## Computed minimum direct gap and ionisation energy of selected films with (11-20) faces

For 8 films with (11-20) faces, the table reports the minimum direct gap and ionisation energy, computed at the PBE level in ABINIT 10.8.3.

\begin{tabular}{lrrrr}
\hline
crystal & crystal structure & film & minimum direct gap (eV) & ionisation energy (eV) \\
\hline
Cs3HBr2(11-20) & P-6m2 & 4.9 Å & 2.68 & 3.878 \\
YBiO3(11-20) & P3m1 & 7.5 Å & 2.78 & 4.374 \\
Si2GeSn(11-20) & R3m & 4.1 Å, H-capped & 1.98 & 5.040 \\
AlB2AsP2(11-20) & P3m1 & 7.0 Å & 0.84 & 5.394 \\
AlGaPN(11-20) & R3m & 7.1 Å & 0.98 & 5.405 \\
AlGa2B2P5(11-20) & R3m & 3.6 Å & 1.47 & 5.447 \\
Zn2Cd2HgS5(11-20) & R3m & 4.1 Å & 1.98 & 5.983 \\
Al2O3(11-20) & R-3 & 9.7 Å & 3.70 & 7.350 \\
\hline
\end{tabular}

The values of the ionisation energy and of the minimum direct gap appear unrelated across these crystals.